The following 14 crystals that contain tellurium were calculated with LDA. The program was GPAW 26.7.0 with local orbitals. The table shows their densities of states near the Fermi level. Each structure had first been relaxed with a different method, r2SCAN+D3(BJ). One column differs in kind. The mean atomic mass follows from the formula and is not a calculated result.

```
crystal     structure  DOS within 0.2 eV of the Fermi level (states/eV per atom)  mean atomic mass (u)
HfTeS          P2_1/m                                                       0.12                 112.7
TiPtTe4          P2/m                                                       0.62                 125.6
TiTaTe2S2       P-6m2                                                       0.76                  91.4
SnTeS          P6_3mc                                                       0.61                  92.8
TiTe2        P6_3/mmc                                                       0.61                 101.0
TiPtTe2Se2         Pm                                                       0.23                 109.3
TaTe2            C2/m                                                       0.39                 145.4
TaReTe2S2       P-6m2                                                       0.72                 114.4
HfTe2       CdI2 type                                                       0.28                 144.6
ZrHfTe2Se2      P-3m1                                                       0.25                 113.8
TiTe2       CdI2 type                                                       0.50                 101.0
TaMoTe2S2       P-6m2                                                       0.58                  99.4
TaWTe2S2        P-6m2                                                       0.57                 114.0
NbPtTe4          P2/m                                                       0.66                 133.1
```

Of all entries, TiTaTe2S2 has the highest density of states near the Fermi level (0.76 states/eV per atom). At the other end stands HfTeS, with 0.12 states/eV per atom. For these crystals, the mean atomic mass and the density of states near the Fermi level appear to be unrelated.

The results say nothing about whether every crystal here can be made. Several may exist only on paper.